For 12 crystals of space group P-4m2, the band gap, density and volume per atom were calculated with MS2 in GPAW 26.7.0. The results follow.

\begin{tabular}{lrrr}
\hline
crystal & band gap (eV) & density (g/cm³) & volume per atom (Å³) \\
\hline
CuAgI2 & 1.3 & 5.79 & 30.50 \\
SiSnC2 & 1.2 & 5.50 & 12.88 \\
CdPbS2 & 1.3 & 5.31 & 30.00 \\
CuAgBr2 & 0.6 & 5.27 & 26.10 \\
InAlSb2 & 1.0 & 5.06 & 31.59 \\
SiGe2Sn & 0.4 & 4.92 & 24.64 \\
GaAlSb2 & 0.8 & 4.89 & 28.87 \\
CdZnS2 & 1.8 & 4.51 & 22.28 \\
Si2GeC & 0.0 & 3.86 & 15.14 \\
AlBN2 & 3.5 & 3.39 & 8.05 \\
ScAlN2 & 2.4 & 3.34 & 12.41 \\
SiC3 & 1.7 & 3.34 & 7.97 \\
\hline
\end{tabular}

The density and the volume per atom broadly increase together across the table. An exception is SiSnC2. With a higher density than GaAlSb2 (5.50 g/cm³ and 4.89 g/cm³), it has the smaller volume per atom (12.88 Å³ and 28.87 Å³). The density follows from two quantities: the mean atomic mass in u and the volume per atom in Å³. Their ratio, multiplied by 1.6605, is the density in g/cm³.